For 9 crystals that contain carbon, the table gives the product of resistivity and mean free path, formation energy, density of states near the Fermi level and Drude plasma energy as we calculate them with PBEsol, using VASP 6.6.1.

| crystal | resistivity × mean free path (×10⁻¹⁶ Ω m²) | formation energy (eV/atom) | DOS within 0.2 eV of the Fermi level (states/eV per atom) | Drude plasma energy (eV) |
|---|---|---|---|---|
| HfTaNb2C2 (P3m1) | 15.8 | -0.60 | 0.68 | 3.1 |
| Ta2Nb2CN (P3m1) | 11.5 | -0.80 | 0.38 | 5.0 |
| Zr2TiC3 (P-3m1) | 29.0 | -0.88 | 0.15 | 3.3 |
| Hf2PC (P-3m1) | 13.9 | -0.99 | 0.52 | 3.7 |
| Ta3CN2 (Amm2) | 19.6 | -1.01 | 0.22 | 3.7 |
| TiNb2CN2 (Amm2) | 10.2 | -1.03 | 0.68 | 4.0 |
| TiVCN (R3m) | 9.4 | -1.18 | 0.41 | 5.1 |
| TiTa2CN2 (P-3m1) | 6.1 | -1.25 | 0.40 | 8.3 |
| Ti2NbCN2 (I4/mmm) | 8.3 | -1.47 | 0.34 | 6.5 |

In most cases, a higher formation energy goes with a lower Drude plasma energy. The tendency does not hold for Ta2Nb2CN and Ta3CN2. Although Ta2Nb2CN has the higher formation energy of the two, -0.80 eV/atom against -1.01 eV/atom, its Drude plasma energy of 5.0 eV is higher than the 3.7 eV of Ta3CN2. The mean formation energy comes to -1.16 eV/atom for the 5 crystals that contain titanium and to -0.85 eV/atom for the others. HfTaNb2C2 has the highest formation energy in the table, -0.60 eV/atom, and Ti2NbCN2 has the lowest formation energy, -1.47 eV/atom.

Calculations of this kind do not show whether all of these crystals can be made, and some exist only on paper.